# Crystals that contain tin: elastic constant C13 and minimum optical phonon frequency

The table below lists the elastic constant C13 and minimum optical phonon frequency of 9 crystals that contain tin, and every value in it was calculated with SevenNet-0 in SevenNet.

| crystal | C13 (GPa) | min. optical phonon at Γ (cm⁻¹) |
|---|---|---|
| Rb2Sn2O5 (P4/mmm) | 31.31 | 81.25 |
| Mg6GaSn (P4/mmm) | 32.58 | 57.47 |
| Hg2SnF6 (P-62m) | 37.28 | −25.70 |
| Gd2AuSn4 (P-4m2) | 49.84 | 36.20 |
| CaTi2Sn2 (P4/nmm) | 56.46 | 37.36 |
| Si3GeSnC3 (R3m) | 82.68 | 66.70 |
| CaSn2PbO6 (P4/mmm) | 84.95 | −118.56 |
| MgZnSn2O6 (R3) | 89.01 | 117.27 |
| CuSnO3 (R-3) | 114.16 | 76.75 |

Of all the crystals listed, MgZnSn2O6 has the highest minimum optical phonon frequency (117.27 cm⁻¹) and CaSn2PbO6 the lowest (−118.56 cm⁻¹). If we compare the elastic constant C13 with the minimum optical phonon frequency, no clear pattern appears in these data.

In this table a negative phonon frequency should be read as an imaginary one. When a structure has an imaginary frequency, it is not stable in this form.